# Crystals that contain oxygen: band gaps

Calculations with HSEsol in the unnamed code give the band gaps for the 8 crystals that contain oxygen in the table below. We did not relax the structures with the same method: that step had already been done with r2SCAN. Unlike the other columns, the mean atomic mass needs no calculation of this kind, since the formula alone fixes it.

```
crystal,structure,band gap (eV),mean atomic mass (u)
Sr3Ca3V4O14,Cmmm,0.0,33.8
Ca2CuCl2O2,I4/mmm,0.0,35.2
Sr3V2O7,I4/mmm,0.0,39.7
RuO2,rutile,0.0,44.4
Cu2O,P4_32_12,1.1,47.7
Cu2O,Fd-3m,2.6,47.7
Cu2O,Pn-3m,2.0,47.7
Cu2O,Cmcm,1.9,47.7
```

Crystals with a higher mean atomic mass mostly have a larger band gap as well. Averaged over the 5 crystals that contain copper, the band gap is 1.5 eV, compared with 0.0 eV for the remaining crystals.